Here are 12 crystals of three elements. We calculated their band gap and mean nearest-neighbour distance with r2SCAN+D3(BJ), using GPAW.

| crystal | band gap (eV) | mean nearest-neighbour distance (Å) |
|---|---|---|
| HfSnTe4 (P2/m) | 0.0 | 2.8910 |
| AlB3Sb4 (Pmm2) | 0.0 | 2.1998 |
| WAsI (Pm) | 0.0 | 2.6392 |
| HfMoS4 (Cm) | 0.0 | 2.4462 |
| SnTeSe (P6_3mc) | 0.0 | 2.9081 |
| PtTeSe (P3m1) | 0.0 | 2.6023 |
| Cd2AsCl (R3m) | 0.0 | 2.5962 |
| AlBP2 (R3m) | 0.8 | 2.0788 |
| HfSeS (P2_1/m) | 1.0 | 2.5780 |
| MgBeC (half-Heusler) | 1.3 | 2.1231 |
| Ga3AlN4 (P3m1) | 2.8 | 1.9294 |
| K2SiF6 (Fm-3m) | 8.8 | 1.9537 |

Which crystal has the largest mean nearest-neighbour distance? That's SnTeSe, at 2.9081 Å. The smallest belongs to Ga3AlN4, at 1.9294 Å. Put the mean nearest-neighbour distance next to the band gap. Mostly, when one goes up, the other goes down. Here's an exception. The mean nearest-neighbour distance of HfSeS, 2.5780 Å, is larger than the 2.1998 Å of AlB3Sb4. Even so, the band gap of HfSeS is larger: 1.0 eV, where AlB3Sb4 has 0.0 eV. Here's a pair worth a look. Mean nearest-neighbour distance: 1.9294 Å for Ga3AlN4, 1.9537 Å for K2SiF6. Close. Band gap: 2.8 eV and 8.8 eV. Not close.